### Crystals of the NiAs type: lattice parameter c, formation energy, density and mean nearest-neighbour distance

Below you find the lattice parameter c, formation energy, density and mean nearest-neighbour distance of 10 crystals of the NiAs type. None of these values were measured. They were calculated with r2SCAN+D3(BJ) in VASP.

| crystal | c (Å) | formation energy (eV/atom) | density (g/cm³) | mean nearest-neighbour distance (Å) |
|---|---|---|---|---|
| GeC | 5.164 | 1.34 | 6.790 | 2.18 |
| BeS | 5.219 | -0.72 | 2.808 | 2.30 |
| ZnSe | 6.096 | -0.52 | 6.436 | 2.65 |
| AsS | 7.095 | 0.31 | 4.839 | 2.67 |
| LuS | 6.685 | -2.13 | 8.874 | 2.69 |
| CuTe | 5.316 | 0.01 | 7.920 | 2.70 |
| GaSe | 6.674 | -0.38 | 6.051 | 2.74 |
| CdSe | 6.632 | -0.62 | 6.931 | 2.84 |
| GaTe | 7.054 | -0.22 | 6.562 | 2.93 |
| AsTe | 7.466 | 0.24 | 6.651 | 2.95 |

Let us start with the mean nearest-neighbour distance. AsTe has the largest mean nearest-neighbour distance in the table, at 2.95 Å. GeC has the smallest, at 2.18 Å. Now compare the lattice parameter c with the mean nearest-neighbour distance. Crystals with a larger lattice parameter c mostly have a larger mean nearest-neighbour distance as well. This is a tendency, not a strict rule. Here is one exception. The lattice parameter c of AsS is 7.095 Å, and that of CdSe is 6.632 Å. So AsS has the larger lattice parameter c. But the mean nearest-neighbour distance of AsS is smaller: 2.67 Å, compared with 2.84 Å for CdSe.